The table below lists the maximum zone-centre phonon frequency without LO shift, elastic constant C44 and Debye temperature of 7 crystals of three elements. All values were calculated with SevenNet-0 in SevenNet.

```
crystal            max. phonon at Γ, no LO shift (cm⁻¹)  C44 (GPa)  elastic Debye temperature (K)
FeHgPt2 (P4/mmm)                                    208       4.17                          120.6
GaIn3Sb4 (P-43m)                                    163      14.62                          156.3
ZnBeS2 (R-3m)                                       450      14.67                          415.0
CeNiAs (P6_3/mmc)                                   249      33.97                          231.7
YTlO3 (R32)                                         519      35.57                          300.3
Co2NiAg (P4mm)                                      266      73.93                          288.7
ZnSiN2 (P-6m2)                                      612     136.90                          492.7
```

Where the maximum zone-centre phonon frequency without LO shift is higher, the Debye temperature is mostly higher too. The tendency does not hold for FeHgPt2 and GaIn3Sb4: FeHgPt2 has the higher maximum zone-centre phonon frequency without LO shift, 208 cm⁻¹ against 163 cm⁻¹, but a lower Debye temperature, 120.6 K against 156.3 K. The Debye temperature ranges from 120.6 K for FeHgPt2 to 492.7 K for ZnSiN2.